Here we collect the minimum direct gaps of 8 crystals of two elements. The values come from calculations with LDA, run in GPAW 26.7.0. The geometries come from an earlier relaxation with r2SCAN+D3(BJ). Unlike the other columns, the mean atomic mass is not computed. It is fixed by the formula.

```
crystal            minimum direct gap (eV)  mean atomic mass (u)
HfS2 (CdI2 type)                      1.70                 80.87
RuO4 (P-43n)                          2.34                 33.01
CdCl2 (R-3m)                          3.40                 61.10
GeF4 (C2/c)                           5.53                 29.72
BeCl2 (CdI2 type)                     6.46                 26.64
TeCl4 (I4_1/amd)                      2.87                 53.88
BeS (wurtzite)                        5.36                 20.54
CBr4 (C2/c)                           2.76                 66.33
```

In most cases, a larger minimum direct gap comes with a lower mean atomic mass. An exception is CdCl2. Its minimum direct gap of 3.40 eV is larger than the 2.34 eV of RuO4. Its mean atomic mass of 61.10 u is higher than the 33.01 u of RuO4. In this table, the minimum direct gap of BeCl2 is the largest, at 6.46 eV. That of HfS2 is the smallest, at 1.70 eV.